Log entry: ionisation energy, electron affinity and maximum atomic spin moment of films with (11-20) faces

For 6 films with (11-20) faces I ran PBE calculations in CP2K to get the ionisation energy, electron affinity and maximum atomic spin moment. The values are in the table.

```
crystal            crystal structure                    film  ionisation energy (eV)  electron affinity (eV)  max. spin moment of an atom (μB)
NaCr2HgSe4(11-20)                  –  8 Å, Hg at the surface                     5.2                    5.08                              3.50
CrAuS2(11-20)                   R-3m                   7.1 Å                     5.3                    4.96                              3.34
NaCr2AgSe4(11-20)                  –  8 Å, Ag at the surface                     5.1                    4.95                              3.51
La2AlFeO6(11-20)                 R-3                  11.1 Å                     5.0                    4.42                              4.14
NaCrSe2(11-20)                     –  8 Å, Na at the surface                     4.3                    4.14                              3.53
MnZnSO(11-20)                   P3m1                   3.6 Å                     4.2                    3.52                              4.73
```

The maximum atomic spin moment and the ionisation energy tend to move in opposite directions in this table, although a few rows break the pattern. One exception is La2AlFeO6(11-20): its maximum atomic spin moment is larger than that of NaCrSe2(11-20) (4.14 μB against 3.53 μB), yet its ionisation energy is higher (5.0 eV against 4.3 eV). The 3 crystals that contain selenium have a mean maximum atomic spin moment of 3.51 μB, the others one of 4.07 μB.